# Calculated formation energy and minimum direct gap of crystals of space group P3m1 that contain selenium

We calculated the formation energy and minimum direct gap of 11 crystals of space group P3m1 that contain selenium with r2SCAN+D3(BJ) as implemented in GPAW 26.7.0, and the values are collected in the table. The mean atomic mass was not calculated but followed directly from the formula of each crystal.

```
crystal     formation energy (eV/atom)  minimum direct gap (eV)  mean atomic mass (u)
WMoTe2Se2                      −0.4267                    1.182                115.49
W4TeSe4S3                      −0.6741                    0.795                106.25
Pt4Se5S3                       −0.4555                    0.678                105.95
WSeS                           −0.8108                    1.202                 98.29
ZrHfSnSe6                      −1.1954                    1.336                 95.81
Pt2SnSe3S3                     −0.4484                    1.068                 93.55
WMoSe3S                        −0.7667                    1.006                 91.46
ZrHf2Se3S3                     −1.7322                    1.319                 86.81
Ga8Te4Se3S                     −0.5334                    0.563                 83.57
Zr2HfSe3S3                     −1.7371                    1.542                 77.11
GeSnSe3S                       −0.3355                    0.793                 76.72
```

The formation energy tended to be lower where the minimum direct gap was larger, with some exceptions. For WMoTe2Se2 and W4TeSe4S3, the relation was reversed: WMoTe2Se2 had the larger minimum direct gap (1.182 eV, compared with 0.795 eV), yet its formation energy (−0.4267 eV/atom) was higher than that of W4TeSe4S3 (−0.6741 eV/atom).